The table lists the lattice parameter c and transverse speed of sound of 9 crystals of space group Pca2_1, which we calculate with MACE-MPA-0 in MACE.

```
crystal  c (Å)  transverse speed of sound (km/s)
PdPtTe4  6.703                              1.65
LiSnNO   5.443                              2.76
CdSnO3   5.583                              2.76
CuSnO3   5.311                              2.94
ZnSnO3   5.330                              3.16
HfO2     5.087                              3.18
TiNbO4   5.628                              3.33
LiGeNO   5.042                              3.81
ZnAlNO   5.159                              4.07
```

Crystals with a larger lattice parameter c mostly have a lower transverse speed of sound. TiNbO4 and CuSnO3 run against this tendency: TiNbO4 has the larger lattice parameter c of the two (5.628 Å against 5.311 Å), yet its transverse speed of sound, 3.33 km/s, is higher than that of CuSnO3, 2.94 km/s. Of all entries, ZnAlNO has the highest transverse speed of sound, at 4.07 km/s, and PdPtTe4 has the lowest, at 1.65 km/s.